The formation energy, volume per atom and density shown here for 11 crystals that contain thorium were not measured but calculated, with r2SCAN+rVV10 as implemented in the unnamed plane-wave code.

| crystal | structure | formation energy (eV/atom) | volume per atom (Å³) | density (g/cm³) |
|---|---|---|---|---|
| ThHfSi2O8 | I-4m2 | −3.52 | 12.0 | 6.838 |
| ThRu2 | cubic Laves | −0.30 | 18.3 | 13.104 |
| ThFe2H2 | P6/mmm | −0.09 | 12.0 | 9.580 |
| ThPtPb | P-62m | −0.85 | 24.3 | 14.472 |
| ThCu2 | P6/mmm | −0.18 | 18.9 | 10.517 |
| ThV2H2 | P6/mmm | 0.03 | 12.6 | 8.863 |
| ThCoPb | P-62m | −0.25 | 21.6 | 12.750 |
| ThIrPb | P-62m | −0.74 | 23.3 | 15.024 |
| Th2Au | I4/mcm | −0.46 | 27.5 | 13.312 |
| ThCo2H2 | P6/mmm | −0.17 | 11.0 | 10.660 |
| ThRu2Ge2 | I4/mmm | −0.75 | 18.1 | 10.657 |

Among these crystals, ThCo2H2 had the smallest volume per atom (11.0 Å³) and Th2Au the largest (27.5 Å³). A tendency was apparent for the volume per atom to be larger in crystals whose density was higher.

An exception to this tendency was ThCo2H2: its density was higher than that of ThV2H2 (10.660 g/cm³ against 8.863 g/cm³), yet its volume per atom was smaller (11.0 Å³ against 12.6 Å³). Each density was computed by dividing the mean atomic mass in u by the volume per atom in Å³ and multiplying the result by 1.6605, which gave g/cm³. Separating the 3 crystals that contain hydrogen from the others gave a mean volume per atom of 11.9 Å³ for the former and 20.5 Å³ for the latter. For ThCu2 and ThCo2H2, the density nearly coincided (10.517 g/cm³ against 10.660 g/cm³), but the volume per atom did not (18.9 Å³ against 11.0 Å³).